The values of shear modulus and transverse speed of sound shown here for 12 crystals of space group Fmm2 were obtained from calculations with MACE-MPA-0, run in MACE. The mean atomic mass in the table comes from the formula of each crystal rather than from the calculations.

\begin{tabular}{lrrr}
\hline
crystal & mean atomic mass (u) & shear modulus (GPa) & transverse speed of sound (km/s) \\
\hline
SiSnS4 & 45.8 & 9.41 & 1.9 \\
Na4Mg2Se3S & 41.0 & 11.80 & 2.2 \\
SrCuGe3 & 73.8 & 17.81 & 1.7 \\
LuVIn & 113.6 & 27.21 & 1.8 \\
Ti2AlNiCu12 & 59.0 & 47.45 & 2.5 \\
MnFePt & 102.0 & 70.08 & 2.4 \\
Pd7RhMo & 104.9 & 70.67 & 2.5 \\
TaNb7C8 & 58.0 & 82.86 & 3.2 \\
Ti3MoSi2 & 49.3 & 93.18 & 4.1 \\
Ta2V2C3N & 64.2 & 104.50 & 3.2 \\
Ta10Si3Ge3 & 132.0 & 128.04 & 3.1 \\
W3Si5Ge & 85.0 & 188.55 & 4.3 \\
\hline
\end{tabular}

As a rule, though not without exceptions, the transverse speed of sound is higher for crystals whose shear modulus is higher. The tendency does not hold for SrCuGe3 and SiSnS4. Although the shear modulus of SrCuGe3 is higher (17.81 GPa compared with 9.41 GPa), its transverse speed of sound of 1.7 km/s is lower than the 1.9 km/s of SiSnS4. The highest transverse speed of sound in the table belongs to W3Si5Ge (4.3 km/s), the lowest to SrCuGe3 (1.7 km/s). Averaged over the 4 crystals that contain silicon, the transverse speed of sound is 3.3 km/s, while the remaining crystals average 2.4 km/s.